Minimum direct gap and formation energy of crystals of space group Fmm2 from calculation

The following table gives the minimum direct gap and formation energy for 11 crystals of space group Fmm2. These values come from PBEsol calculations carried out in Quantum ESPRESSO 7.5.

```
crystal       minimum direct gap (eV)  formation energy (eV/atom)
Ba3Ti2O7                         2.24                      −3.143
Cs2Pb2Br5Cl                      1.69                      −1.456
CsRbPt3S4                        1.57                      −0.765
Cs2Ga2Br3Cl3                     1.55                      −1.399
Al2Ga2AsP3                       1.47                      −0.456
Mg2Cd2Te3Se                      1.33                      −0.658
Na3As2PI2                        1.13                      −0.500
Na3As2PBr2                       0.85                      −0.612
Al2Ga2Sb3As                      0.51                      −0.170
In8AsP7                          0.43                      −0.200
Cs2SnI3Br3                       0.27                      −1.272
```

The formation energy mostly decreases as the minimum direct gap increases. The trend does not hold for Al2Ga2AsP3 and Cs2SnI3Br3. Although the minimum direct gap of Al2Ga2AsP3 is larger (1.47 eV compared with 0.27 eV), its formation energy is higher, at −0.456 eV/atom against −1.272 eV/atom. The 5 crystals that contain arsenic have a mean minimum direct gap of 0.88 eV, compared with 1.44 eV for the others.